The maximum shift of a host atom and density of states near the Fermi level of point defects in crystals that contain sulfur

This table covers 6 point defects in crystals that contain sulfur. Its columns show the maximum shift of a host atom and density of states near the Fermi level. Each value is the result of a calculation with LDA, done in SIESTA 5.4.2.

| crystal | crystal structure | defect | max. shift of a host atom (Å) | DOS within 0.4 eV of the Fermi level (states/eV per atom) |
|---|---|---|---|---|
| TaWS4 | – | W-on-Ta antisite, sheet, cell of 36 atoms | 0.0 | 0.36 |
| VMoS4 | P-6m2 | V vacancy, cell of 23 atoms | 0.1 | 0.29 |
| VCrS4 | P-6m2 | S vacancy (next to 3 V), cell of 23 atoms | 0.4 | 0.28 |
| TiMoS4 | P-6m2 | S vacancy (next to 3 Ti), cell of 23 atoms | 0.5 | 0.28 |
| TaSnS4 | P2/m | Ta vacancy, cell of 23 atoms | 0.8 | 0.31 |
| Sn2TeSeS2 | P3m1 | Sn vacancy (next to 3 S and 3 Te), cell of 23 atoms | 0.8 | 0.31 |

In this set, the maximum shift of a host atom does not track the density of states near the Fermi level. The two seem unrelated.